### Films that contain oxygen: work function and maximum atomic spin moment

This section collects work function and maximum atomic spin moment for 10 films that contain oxygen. All values are my own LDA results from Quantum ESPRESSO 7.5.

```
crystal	crystal structure	film	work function (eV)	max. spin moment of an atom (μB)
ZnNi2O3(110)	–	9 Å, Zn at the surface	4.4	0.001
Ti3Se2O4(001)	–	9 Å, Se at the surface	5.5	0.222
Cd3NiO4(110)	–	14 Å, Ni at the surface	5.4	0.345
Mg3Ni2O5(110)	–	8 Å, Ni at the surface	5.4	0.413
RbFeMo2O8(10-10)	P-3m1	4.9 Å	4.9	0.436
Li3AlCoNiO6(010)	–	8 Å, Ni at the surface	5.3	0.636
V5S2O8(100)	–	11 Å, S at the surface	5.8	0.680
CdNiO2(11-20)	P3m1	6.5 Å	5.0	1.376
MnO2(100)	Pnma	18.1 Å	6.8	2.334
V2Mn2O7(010)	C2/m	12.8 Å	4.9	3.512
```

V2Mn2O7(010) has the largest maximum atomic spin moment in the table, at 3.512 μB, and ZnNi2O3(110) the smallest, at 0.001 μB. For these crystals, maximum atomic spin moment and work function appear unrelated.